## Crystals of space group C2/m that contain fluorine: computed density and mean nearest-neighbour distance

For 10 crystals of space group C2/m that contain fluorine, the density and mean nearest-neighbour distance given here come from PET-MAD-S 1.6 calculations run in UPET 0.3.1. Mean atomic masses are taken from the formulas, not from the calculations.

| crystal | mean atomic mass (u) | density (g/cm³) | mean nearest-neighbour distance (Å) |
|---|---|---|---|
| Sb4N3F3 | 58.61 | 6.22 | 2.19 |
| La2SeNF | 77.96 | 5.84 | 2.54 |
| Sb2AsNF | 70.29 | 5.53 | 2.14 |
| Ti2Ag5F13 | 44.10 | 5.44 | 2.06 |
| Zn3CdF8 | 38.38 | 5.16 | 2.03 |
| Sb2AsPF | 73.68 | 5.08 | 2.34 |
| Ba2SiGeF12 | 37.71 | 4.65 | 1.88 |
| BaSr3F8 | 46.01 | 4.48 | 2.52 |
| Be3CdF8 | 24.29 | 4.46 | 1.70 |
| Na3ClF2 | 23.74 | 2.55 | 2.36 |

The density ranges from 2.55 g/cm³ for Na3ClF2 to 6.22 g/cm³ for Sb4N3F3. Crystals with a higher density mostly have a higher mean atomic mass as well, though not without exception. The tendency does not hold for Sb4N3F3 and Sb2AsPF. With a higher density (6.22 g/cm³ against 5.08 g/cm³), Sb4N3F3 still has a lower mean atomic mass (58.61 u against 73.68 u). Despite heavier atoms, Sb2AsPF has the lower density. The reason is the volume per atom: 24.066 Å³ for Sb2AsPF against 15.635 Å³ for Sb4N3F3. Density is the mean atomic mass divided by that volume.